Density of states near the Fermi level and work function for films that contain ruthenium

Below are density of states near the Fermi level and work function of 9 films that contain ruthenium, all computed with LDA in SIESTA 5.4.2. All crystal structures had first been relaxed with PBE.

```
crystal          crystal structure                    film  DOS within 0.2 eV of the Fermi level (states/eV per atom)  work function (eV)
PtRu2(001)                    Immm                   4.1 Å                                                       1.80                4.24
NiRu3(110)                  Cmc2_1                   9.0 Å                                                       1.48                4.82
IrRu(110)                   P4/mmm                   5.7 Å                                                       1.41                5.25
NiPd2RuGe2(001)              P-4m2                  19.5 Å                                                       0.92                4.85
TiTaRu2(110)                P4/mmm                   4.4 Å                                                       0.76                4.30
RuWO4(100)                       –  10 Å, O at the surface                                                       0.66                5.88
IrRuSi4(11-20)                R-3m                   8.0 Å                                                       0.61                4.92
CoRuSi2(100)                  P2_1                  13.8 Å                                                       0.59                4.60
Mg3Ru2(001)                 P4_132                   7.0 Å                                                       0.53                3.53
```

The density of states near the Fermi level is highest for PtRu2(001), at 1.80 states/eV per atom, and lowest for Mg3Ru2(001), at 0.53 states/eV per atom. Sorting by density of states near the Fermi level leaves the work function without a clear pattern.